For 9 point defects in crystals that contain scandium, distance to the site's neighbours, density of states near the Fermi level and substitution energy were calculated with PBEsol using VASP. The results are given below.

\begin{tabular}{lrrrrr}
\hline
crystal & crystal structure & defect & mean distance to neighbours (Å) & DOS within 0.4 eV of the Fermi level (states/eV per atom) & substitution energy (eV) \\
\hline
ScTaN2 & P6\_3/mmc & Y-doped, cell of 32 atoms & 2.2774 & 0.0 & 1.1 \\
MgScB4 & Pmmm & In-doped, cell of 24 atoms & 2.5497 & 0.2 & 1.9 \\
ScTiN2 & P4/mmm & Al-doped, cell of 32 atoms & 2.0704 & 0.3 & 1.8 \\
ScAuSi & P-6m2 & Ag-doped, cell of 24 atoms & 2.4906 & 0.4 & 0.9 \\
ScAl2GaAs4 & I4/mmm & C-doped, cell of 32 atoms & 2.1949 & 0.4 & 1.7 \\
Mg16ScAl12 & I-43m & In-doped, cell of 29 atoms & 3.2645 & 0.4 & 0.1 \\
ScAl2 & cubic Laves & Y-doped, cell of 24 atoms & 3.1948 & 0.6 & -0.1 \\
ScNi2 & cubic Laves & Al-doped, cell of 24 atoms & 2.4109 & 0.7 & -0.4 \\
Sc6FeSb2 & P-62m & Ge-doped, cell of 27 atoms & 2.9149 & 1.0 & 0.4 \\
\hline
\end{tabular}

Substitution energy and density of states near the Fermi level tend to move in opposite directions in this table. The tendency does not hold for Al-doped ScTiN2 compared with Y-doped ScTaN2. Although the substitution energy of Al-doped ScTiN2 is higher (1.8 eV against 1.1 eV), its density of states near the Fermi level, 0.3 states/eV per atom, is higher than the 0.0 states/eV per atom of Y-doped ScTaN2. The largest value of density of states near the Fermi level is found for Ge-doped Sc6FeSb2, the smallest for Y-doped ScTaN2. The two values are 1.0 states/eV per atom and 0.0 states/eV per atom. The defects carry no charge, and the pure elements serve as the reservoirs for exchanged atoms.